Calculations with PET-OMat-S in UPET 0.3.1 give the shear modulus, longitudinal speed of sound and elastic constant C12 of the 11 crystals that contain nickel shown in the table.

| crystal | shear modulus (GPa) | longitudinal speed of sound (km/s) | C12 (GPa) |
|---|---|---|---|
| MnFeNi4Pd2 (P4/mmm) | 81.64 | 5.457 | 132.85 |
| HfNiRuSi2 (I-4m2) | 81.24 | 5.714 | 153.78 |
| Mn2NiO3 (P-3m1) | 74.92 | 6.776 | 108.83 |
| MnNiC2O6 (R-3) | 52.90 | 6.822 | 80.60 |
| MgCdNi4O8 (I-4m2) | 50.01 | 6.006 | 50.77 |
| ScInNi2 (Heusler) | 47.94 | 4.984 | 103.84 |
| NbNi4Sn (F-43m) | 47.19 | 5.088 | 156.62 |
| Ga3Fe3Co4Ni2 (P-3m1) | 45.07 | 5.250 | 132.62 |
| NiAuPd2 (P3m1) | 42.19 | 4.091 | 143.57 |
| Mn2NiAgSb2 (R3m) | 25.32 | 4.016 | 68.97 |
| In2NiAgAu (P3m1) | 19.11 | 3.319 | 84.02 |

A higher longitudinal speed of sound tends to go with a higher shear modulus. Although the longitudinal speed of sound of MnNiC2O6 is higher than that of MnFeNi4Pd2 (6.822 km/s against 5.457 km/s), its shear modulus is lower (52.90 GPa against 81.64 GPa).

Ga3Fe3Co4Ni2 and ScInNi2 also depart from the tendency: Ga3Fe3Co4Ni2 has the higher longitudinal speed of sound (5.250 km/s against 4.984 km/s), yet its shear modulus is lower (45.07 GPa against 47.94 GPa). Averaged over the 3 crystals that contain oxygen, the longitudinal speed of sound is 6.535 km/s, compared with 4.740 km/s for the rest.